### Crystals that contain selenium, calculated band gaps

The following table contains calculated values of the band gaps for 7 crystals that contain selenium. The calculations were carried out in FLEUR with LDA (VWN). Relaxation of the crystal structures had been carried out with rVV10 in advance. Unlike the other columns, the mean atomic mass was not calculated but derived from the formula.

```
crystal    structure  band gap (eV)  mean atomic mass (u)
GeSe            Pnma          0.781                    76
WMoSe3S         P3m1          0.670                    91
Mo2Te3Se        P3m1          0.543                   109
Sn4TeSeS2         Pm          0.529                    93
ZrSn3Se8       P-3m1          0.192                    90
SnPbSeS           Pm          0.147                   109
PtWSe4          P2/m          0.000                   116
```

As a rule, the crystals with the higher mean atomic mass are those with the smaller band gap. An exception is found in Mo2Te3Se and ZrSn3Se8: Mo2Te3Se has the higher mean atomic mass of the two (109 u against 90 u), yet its band gap is larger than that of ZrSn3Se8 (0.543 eV against 0.192 eV).